# Calculated values of ionisation energy, minimum direct gap and electron affinity across single layers

For 8 single layers, we calculated the ionisation energy, minimum direct gap and electron affinity with PBE+rVV10L, using VASP, and the results are collected in the table below.

```
crystal   ionisation energy (eV)  minimum direct gap (eV)  electron affinity (eV)
InS                        6.412                     1.89                   4.608
ZrTiSnS6                   6.409                     0.89                   5.901
TiSe2                      6.135                     0.85                   5.609
ZrTiPtS6                   6.104                     1.18                   5.224
MoS2                       5.948                     1.74                   4.210
ZrSe2                      5.589                     1.10                   5.166
Bi2Te3                     5.433                     1.26                   4.445
WSe2                       5.126                     1.61                   3.514
```

Among these crystals, InS has the largest minimum direct gap at 1.89 eV, while TiSe2 has the smallest at 0.85 eV. The minimum direct gap and the electron affinity largely run against each other, so a larger minimum direct gap mostly comes with a smaller electron affinity.

An exception is InS: its minimum direct gap is larger than that of WSe2 (1.89 eV against 1.61 eV), yet its electron affinity is larger (4.608 eV against 3.514 eV). Averaged over the 3 crystals that contain titanium, the minimum direct gap is 0.97 eV, compared with 1.52 eV for the remaining ones.